We used VASP 6.6.1 with PBEsol to calculate the Poisson's ratio, longitudinal speed of sound, formation energy and bulk modulus of 8 crystals of space group P31m, and the table summarizes what came out.

```
crystal      Poisson's ratio  longitudinal speed of sound (km/s)  formation energy (eV/atom)  bulk modulus (GPa)
CdHg5Te6               0.353                                2.81                       −0.17                41.4
CdHg5Se6               0.375                                3.03                       −0.25                51.1
Al6As5N                0.282                                6.12                       −0.52                84.5
Cd5HgSe6               0.371                                3.44                       −0.50                52.0
LiAl3Ag2Te6            0.351                                3.58                       −0.33                50.2
Ga6As5N                0.258                                5.07                       −0.28                79.7
In6As5N                0.314                                4.13                       −0.12                63.6
Si6SnC5                0.212                                8.94                        0.28               157.0
```

On the whole, crystals with a higher longitudinal speed of sound tend to have a lower Poisson's ratio, although the trend is not without exceptions. CdHg5Se6 and CdHg5Te6 go against this tendency: with a longitudinal speed of sound of 3.03 km/s, CdHg5Se6 exceeds CdHg5Te6 (2.81 km/s) in this respect, yet its Poisson's ratio, 0.375, is higher than that of CdHg5Te6, 0.353. Averaged over the 3 crystals that contain cadmium, the Poisson's ratio is 0.366, whereas the remaining crystals average 0.283.